For 11 rhenium-doped crystals, the table gives the maximum gap near the Fermi level, distance to the site's neighbours and substitution energy. These values come from calculations with r2SCAN, carried out in the unnamed code.

| crystal | crystal structure | defect | max. gap near the Fermi level (eV) | mean distance to neighbours (Å) | substitution energy (eV) |
|---|---|---|---|---|---|
| SnS2 | Fd-3m | Re-doped, cell of 24 atoms | 0.513 | 2.429 | 0.5 |
| GaP | zinc blende | Re-doped, cell of 32 atoms | 0.939 | 2.292 | 2.4 |
| InAs | zinc blende | Re-doped, cell of 32 atoms | 0.387 | 2.405 | 3.1 |
| Ge | diamond | Re-doped, cell of 32 atoms | 0.271 | 2.413 | 3.1 |
| Rb3Cr2Cl9 | P6_3/mmc | Re-doped, cell of 28 atoms | 0.618 | 2.396 | 3.6 |
| ZnTe | zinc blende | Re-doped, cell of 32 atoms | 0.638 | 2.597 | 4.8 |
| ZnS | P6_3mc | Re-doped, cell of 48 atoms | 0.935 | 2.318 | 4.8 |
| GaN | wurtzite | Re-doped, cell of 36 atoms | 2.478 | 2.025 | 5.3 |
| ScTaO4 | P2/c | Re-doped, cell of 24 atoms | 2.070 | 1.975 | 5.9 |
| MgO | rock salt | Re-doped, cell of 54 atoms | 3.396 | 2.185 | 8.0 |
| ZrO2 | P4_2/nmc | Re-doped, cell of 48 atoms | 2.144 | 1.985 | 8.4 |

There is an inverse tendency here: a larger distance to the site's neighbours usually comes with a smaller maximum gap near the Fermi level. The tendency does not always hold. For Re-doped ZnTe the distance to the site's neighbours is 2.597 Å, for Re-doped InAs it is 2.405 Å. The maximum gap near the Fermi level of Re-doped ZnTe is 0.638 eV, which is larger than the 0.387 eV of Re-doped InAs. No crystal in the table exceeds Re-doped MgO in maximum gap near the Fermi level, which reaches 3.396 eV there, and none falls below Re-doped Ge, at 0.271 eV. All defects here are neutral. Their energies are given for atoms exchanged with the pure elements.